This table contains calculated degree of spin polarisation near the Fermi level and density of states near the Fermi level for 7 crystals that contain boron. Method: PBE. Code: unnamed code.

| crystal | structure | degree of spin polarisation (%) | DOS within 0.2 eV of the Fermi level (states/eV per atom) |
|---|---|---|---|
| FeB | Pnma | 73 | 0.78 |
| FeCoB2 | P2_1/m | 67 | 0.65 |
| Mn6Zn2BN | P4/mmm | 30 | 0.64 |
| FePdB2 | I-4m2 | 64 | 0.62 |
| Hf2Co3Pt3B2 | P4mm | 41 | 0.57 |
| MnB | Pnma | 28 | 0.50 |
| Mn2WB4 | Immm | 37 | 0.32 |

Extremes of density of states near the Fermi level: maximum 0.78 states/eV per atom (FeB), minimum 0.32 states/eV per atom (Mn2WB4). The table shows a broad positive relation between density of states near the Fermi level and degree of spin polarisation near the Fermi level: a higher density of states near the Fermi level usually accompanies a higher degree of spin polarisation near the Fermi level. An exception is Mn6Zn2BN: its density of states near the Fermi level is higher than that of Hf2Co3Pt3B2 (0.64 states/eV per atom against 0.57 states/eV per atom), yet its degree of spin polarisation near the Fermi level is lower (30 % against 41 %). Averaged over the 3 crystals that contain iron, the density of states near the Fermi level is 0.68 states/eV per atom. The average over the others is 0.51 states/eV per atom.